# Table of volume per atom and formation energy: crystals that contain oxygen

For 13 crystals that contain oxygen we have calculated the volume per atom and formation energy with HSE06, and the runs were done in the unnamed code. The results are tabulated below.

| crystal | structure | volume per atom (Å³) | formation energy (eV/atom) |
|---|---|---|---|
| CeO2 | fluorite | 13.08 | -3.69 |
| ZrTiO4 | Pmma | 11.57 | -3.30 |
| La2ScInO6 | C2/m | 13.65 | -3.12 |
| Lu2CuO4 | I4/mmm | 11.81 | -2.68 |
| La2CuO4 | I4/mmm | 14.30 | -2.67 |
| SrSc2TiO6 | P4/mmm | 12.39 | -2.57 |
| Ba2TiRuO6 | P4/mmm | 12.61 | -2.53 |
| Ba2LaRuO6 | R-3 | 15.52 | -2.46 |
| CeSnO4 | P4/mmm | 12.03 | -2.41 |
| SrSnO3 | I4/mcm | 13.18 | -2.27 |
| Ti2AlAuO6 | P4/mmm | 10.89 | -1.89 |
| Ca2Ti2S5O | Fmm2 | 18.52 | -1.86 |
| CdSbO3 | R3 | 13.56 | -1.17 |

The largest volume per atom in the table belongs to Ca2Ti2S5O (18.52 Å³), and the smallest to Ti2AlAuO6 (10.89 Å³). No obvious pattern links the formation energy of these crystals to their volume per atom. Formation energy hardly separates Ti2AlAuO6 from Ca2Ti2S5O (-1.89 eV/atom and -1.86 eV/atom), whereas volume per atom does so clearly (10.89 Å³ and 18.52 Å³).